**Transverse speed of sound and minimum optical phonon frequency for a set of crystals of space group Pm**

This table holds 12 crystals of space group Pm. The transverse speed of sound and minimum optical phonon frequency shown for each were calculated with PET-OMAD-S in UPET.

```
crystal      transverse speed of sound (km/s)  min. optical phonon at Γ (cm⁻¹)
Ti4Ge3C                                 2.677                               98
Hf6CN3                                  2.846                               88
Al2Ga2P3N                               3.723                               81
Pt3WSi4                                 2.364                               69
TaSbO5                                  3.126                               61
PdPtGe                                  1.596                               59
PdPt3Ge4                                2.035                               55
HfPt3Si4                                2.009                               53
In3Ag3SnSb                              1.191                               42
MgZnCd2Te4                              1.675                               29
Sn2Pb6TeSe7                             1.679                               20
GeSn2Pb                                 1.558                               12
```

Crystals with a higher minimum optical phonon frequency mostly have a higher transverse speed of sound as well. Compare Ti4Ge3C with Al2Ga2P3N: with minimum optical phonon frequency values of 98 cm⁻¹ and 81 cm⁻¹, the minimum optical phonon frequency of Ti4Ge3C is higher. Its transverse speed of sound, however, is lower, at 2.677 km/s against 3.723 km/s. The same happens with PdPtGe and HfPt3Si4. Although the minimum optical phonon frequency of PdPtGe is higher than that of HfPt3Si4 (59 cm⁻¹ and 53 cm⁻¹), the transverse speed of sound of PdPtGe is lower: 1.596 km/s compared with 2.009 km/s. If I take only the 3 crystals that contain tin, the mean transverse speed of sound is 1.476 km/s. Without them it is 2.450 km/s. The highest transverse speed of sound in the table belongs to Al2Ga2P3N (3.723 km/s), the lowest to In3Ag3SnSb (1.191 km/s).